Table of Fermi velocity and density of states near the Fermi level for crystals that contain nickel

For 14 crystals that contain nickel, Fermi velocity and density of states near the Fermi level were calculated with PW91 in VASP and are tabulated below. Prior to these runs, each structure was relaxed with PBE. Unlike the other columns, the mean atomic mass follows from the formula alone.

<table>
<tr><th>crystal</th><th>mean Fermi velocity (×10⁵ m/s)</th><th>mean atomic mass (u)</th><th>DOS within 0.2 eV of the Fermi level (states/eV per atom)</th></tr>
<tr><td>AlNi (CsCl type)</td><td>7.01</td><td>42.84</td><td>0.42</td></tr>
<tr><td>NiSi (Pmmn)</td><td>5.75</td><td>43.39</td><td>0.29</td></tr>
<tr><td>Fe2Ni (I4/mmm)</td><td>3.49</td><td>56.79</td><td>0.82</td></tr>
<tr><td>FeNi (R-3m)</td><td>3.40</td><td>57.27</td><td>0.93</td></tr>
<tr><td>NiCu3 (R-3m)</td><td>5.39</td><td>62.33</td><td>0.53</td></tr>
<tr><td>CoNiAs2 (P-3m1)</td><td>4.38</td><td>66.87</td><td>0.67</td></tr>
<tr><td>TaAl2Ni (I-4m2)</td><td>3.22</td><td>73.40</td><td>0.78</td></tr>
<tr><td>AlNiWMo (F-43m)</td><td>3.04</td><td>91.37</td><td>0.85</td></tr>
<tr><td>ZnFeNiAu (Pmm2)</td><td>2.60</td><td>94.22</td><td>0.91</td></tr>
<tr><td>TiNiWMo (F-43m)</td><td>2.58</td><td>96.59</td><td>1.27</td></tr>
<tr><td>VNiPt (Imm2)</td><td>3.46</td><td>101.57</td><td>0.85</td></tr>
<tr><td>NbNiWMo (F-43m)</td><td>2.59</td><td>107.85</td><td>1.24</td></tr>
<tr><td>NiCuAuPt (Pmm2)</td><td>2.60</td><td>128.57</td><td>1.05</td></tr>
<tr><td>TaNiWMo (F-43m)</td><td>2.75</td><td>129.86</td><td>1.15</td></tr>
</table>

A higher Fermi velocity mostly goes with a lower density of states near the Fermi level. Compared with AlNiWMo, FeNi has a higher Fermi velocity (3.40 ×10⁵ m/s, 3.04 ×10⁵ m/s) and still a higher density of states near the Fermi level (0.93 states/eV per atom, 0.85 states/eV per atom). For the 4 entries that contain molybdenum, the mean density of states near the Fermi level comes to 1.13 states/eV per atom, compared with 0.72 states/eV per atom for the rest. The highest density of states near the Fermi level belongs to TiNiWMo (1.27 states/eV per atom), the lowest to NiSi (0.29 states/eV per atom).